## Table of formation energies for crystals that contain silicon

This section reports formation energies of 12 crystals that contain silicon, computed with rev-vdW-DF2 in Quantum ESPRESSO 7.5. The mean atomic mass requires no calculation beyond the formula of each crystal.

| crystal | formation energy (eV/atom) | mean atomic mass (u) |
|---|---|---|
| SiSbI (P3m1) | 0.0332 | 92.25 |
| TiSiTe2 (Pmm2) | -0.1909 | 82.79 |
| SiSbBr (P3m1) | -0.0217 | 76.58 |
| SiSe2 (Pa-3) | -0.0364 | 62.01 |
| SiSbCl (P3m1) | -0.0543 | 61.77 |
| Ta2Si4GeC5 (P3m1) | -0.0066 | 50.58 |
| TaSi4Ge2C3 (P3m1) | 0.0967 | 47.46 |
| NbSi5Ge3C3 (P3m1) | 0.1500 | 40.60 |
| TiSiS2 (Pmm2) | -0.7612 | 35.02 |
| CuAgSi4N6 (P-6m2) | -0.5644 | 30.65 |
| Si3GeC6 (R3m) | 0.6729 | 22.90 |
| SiC (P6_3mc) | -0.2882 | 20.05 |

No clear dependence of the formation energy on the mean atomic mass can be read from the table. The mean formation energy is 0.2283 eV/atom over the 4 crystals that contain germanium and -0.2355 eV/atom over all other entries.